Here we have 6 crystals with the rock-salt structure that contain bromine. Their volume per atom and density were computed with PET-OMAD-S, using UPET 0.3.1. The mean atomic mass column is not a result of the calculations but follows from the formula.

```
crystal  volume per atom (Å³)  mean atomic mass (u)  density (g/cm³)
LiBr                    19.80                 43.42             3.64
NaBr                    26.11                 51.45             3.27
KBr                     35.11                 59.50             2.81
CuBr                    18.22                 71.72             6.54
RbBr                    40.09                 82.69             3.43
CsBr                    46.42                106.41             3.81
```

At one end of the volume per atom range we find CsBr with 46.42 Å³, and at the other end CuBr with 18.22 Å³. If you compare crystals two at a time, the one with the larger volume per atom mostly also has the higher mean atomic mass. Look at NaBr and CuBr to see that the rule is not strict: NaBr has a larger volume per atom (26.11 Å³ against 18.22 Å³), but a lower mean atomic mass (51.45 u against 71.72 u). In the series LiBr 19.80 Å³, NaBr 26.11 Å³, KBr 35.11 Å³, RbBr 40.09 Å³, CsBr 46.42 Å³, only one element changes, moving down its group, and the volume per atom rises at every step.